This table holds volume per atom, effective electron mass and effective hole mass for 15 crystals that contain phosphorus. The calculations used PBEsol as implemented in the unnamed plane-wave code.

```
crystal       structure  volume per atom (Å³)  electron mass (mₑ)  hole mass (mₑ)
CaPCN               R3m                  19.3                1.10             0.4
CaSiP2            I-42d                  20.9                0.53             0.4
Al2GaIn2B3P8         Pm                  17.7                0.35             0.3
B4AsP3               Cm                  12.0                0.34             0.4
Cd2Si2AsP3           C2                  21.5                0.34             0.2
AlInP2            I-42d                  22.7                0.34             0.3
Al7As5P2            R3m                  22.1                0.31             0.3
GaBP2                Cm                  15.3                0.31             0.3
Be3P2              Ia-3                  13.0                0.29             0.3
AlGa2In3P6         P3m1                  22.8                0.18             0.3
Al6SbAs4P            Cm                  23.4                0.16             0.3
AlGa2In3P6           Cm                  22.7                0.16             0.2
Al2InSbP2          P3m1                  24.8                0.11             0.2
Al2In3As2P3         R3m                  24.3                0.07             0.1
AlGaIn2As3P          Cm                  24.6                0.04             0.1
```

The largest volume per atom is found for Al2InSbP2 (24.8 Å³), the smallest volume per atom for B4AsP3 (12.0 Å³). Crystals with a larger effective electron mass mostly have a smaller volume per atom. CaPCN is an exception. Its effective electron mass is larger than that of B4AsP3 (1.10 mₑ against 0.34 mₑ), but its volume per atom is larger (19.3 Å³ against 12.0 Å³). Of the crystals, 3 contain boron. Their mean volume per atom is 15.0 Å³, against 21.8 Å³ for the others.